Density of states near the Fermi level and work function of films with (11-20) faces

This table holds density of states near the Fermi level and work function for 17 films with (11-20) faces. The values come from RPBE calculations in VASP 6.6.1. Before these calculations, each structure was relaxed with PBEsol.

```
crystal          crystal structure                     film  DOS within 0.2 eV of the Fermi level (states/eV per atom)  work function (eV)
ZnCoAsBr(11-20)                R3m                    5.3 Å                                                      0.780               4.621
TiWC2(11-20)                  R-3m                    9.1 Å                                                      0.367               4.053
NbCu(11-20)              NiAs type                    8.0 Å                                                      0.741               4.450
RhRu(11-20)                WC type                    6.7 Å                                                      1.498               4.280
Zr3Hf(11-20)                 P-6m2                    4.8 Å                                                      1.567               3.134
LiIr(11-20)                WC type                    4.0 Å                                                      1.085               3.493
CdSnAs2(11-20)                R-3m                    6.0 Å                                                      0.738               3.992
TaNbCN(11-20)                  R3m                    9.4 Å                                                      0.450               3.690
TaSiC2(11-20)                  R3m                    9.6 Å                                                      0.239               3.828
TiTaC2(11-20)                 R-3m                    9.3 Å                                                      0.376               3.818
HfTiN2(11-20)                P-6m2                    9.1 Å                                                      0.591               3.736
ScHfSi(11-20)             P6_3/mmc                    9.3 Å                                                      1.147               3.052
Ta2AsP(11-20)                    –  10 Å, As at the surface                                                      0.541               4.058
MoP(11-20)                 WC type                    6.4 Å                                                      0.747               4.403
GaInTe2(11-20)                R-3m                    6.3 Å                                                      0.274               4.159
TaNbC2(11-20)                P-6m2                    9.1 Å                                                      0.557               3.753
CoCu(11-20)                WC type                    4.9 Å                                                      1.068               4.269
```

The work function ranges from 3.052 eV for ScHfSi(11-20) to 4.621 eV for ZnCoAsBr(11-20). No clear trend links density of states near the Fermi level and work function across these crystals.